For this exercise I calculated the maximum atomic spin moment and maximum gap near the Fermi level of 6 point defects in crystals that contain boron with PBE+D3, running CP2K, and collected the results in the table below. Before these calculations, I relaxed the crystal structures with a different method, PBE.

| crystal | crystal structure | defect | max. spin moment of an atom (μB) | max. gap near the Fermi level (eV) |
|---|---|---|---|---|
| AlBPN | P3m1 | B-on-P antisite, −1% biaxial strain in the (0001) plane, cell of 36 atoms | 0.015 | 0.82 |
| BP | wurtzite | B-on-P antisite, cell of 36 atoms | 0.000 | 0.85 |
| B4P3N | Pmm2 | B interstitial, cell of 33 atoms | 0.414 | 0.75 |
| AlBN2 | P-4m2 | Pb-doped, cell of 32 atoms | 0.340 | 2.33 |
| NaMgBO3 | C2/c | Ge-doped, cell of 36 atoms | 0.670 | 1.90 |
| CuBS2 | I-42d | I-doped, cell of 32 atoms | 0.352 | 0.98 |

The maximum gap near the Fermi level and maximum atomic spin moment columns show no clear relation to each other. The largest maximum gap near the Fermi level in the table belongs to Pb-doped AlBN2 (2.33 eV), the smallest to the B interstitial in B4P3N (0.75 eV). A mean maximum gap near the Fermi level of 0.81 eV holds for the 3 crystals that contain phosphorus, and one of 1.74 eV for all others.